I run CHGNet 0.3.0 calculations in the chgnet package for 13 crystals that contain vanadium, and the table shows the resulting density and mean nearest-neighbour distance. The column with the mean atomic mass needs no calculation beyond the formula. Keep in mind that calculations like these say nothing about whether each crystal can be made. Some exist only on paper.

<table>
<tr><th>crystal</th><th>density (g/cm³)</th><th>mean atomic mass (u)</th><th>mean nearest-neighbour distance (Å)</th></tr>
<tr><td>Hf2TiVN4 (P4mm)</td><td>10.025</td><td>64.0</td><td>2.0905</td></tr>
<tr><td>VNi3 (I4/mmm)</td><td>8.454</td><td>56.8</td><td>2.4930</td></tr>
<tr><td>V2FeRu (P4/mmm)</td><td>8.418</td><td>64.7</td><td>2.5205</td></tr>
<tr><td>VGe3 (Pm-3n)</td><td>6.784</td><td>67.2</td><td>2.6184</td></tr>
<tr><td>ZrV (CsCl type)</td><td>6.408</td><td>71.1</td><td>2.8817</td></tr>
<tr><td>HfVO4 (I-4m2)</td><td>6.289</td><td>48.9</td><td>1.9908</td></tr>
<tr><td>TaVO5 (P4/nmm)</td><td>5.370</td><td>44.6</td><td>1.7677</td></tr>
<tr><td>VP (NiAs type)</td><td>5.128</td><td>41.0</td><td>2.4005</td></tr>
<tr><td>Ca2NbVO6 (P4/mmm)</td><td>4.182</td><td>32.0</td><td>2.1095</td></tr>
<tr><td>VBO3 (R-3c)</td><td>3.876</td><td>21.9</td><td>1.5224</td></tr>
<tr><td>VAlO4 (I-4m2)</td><td>3.736</td><td>23.7</td><td>1.8892</td></tr>
<tr><td>CsRbVF6 (F-43m)</td><td>3.503</td><td>42.6</td><td>2.1777</td></tr>
<tr><td>K3ScV2O8 (P-3m1)</td><td>2.878</td><td>28.0</td><td>1.9803</td></tr>
</table>

K3ScV2O8 has the lowest density, 2.878 g/cm³, and Hf2TiVN4 the highest, 10.025 g/cm³. As a rule, though not a strict one, a crystal with a higher mean atomic mass also has a higher density. Against this tendency, ZrV has a higher mean atomic mass than Hf2TiVN4 (71.1 u against 64.0 u) and yet a lower density (6.408 g/cm³ against 10.025 g/cm³). The lower density of ZrV comes from the room its atoms take up. They occupy 18.42 Å³ each, while those of Hf2TiVN4 occupy 10.60 Å³, and this more than offsets the heavier atoms of ZrV.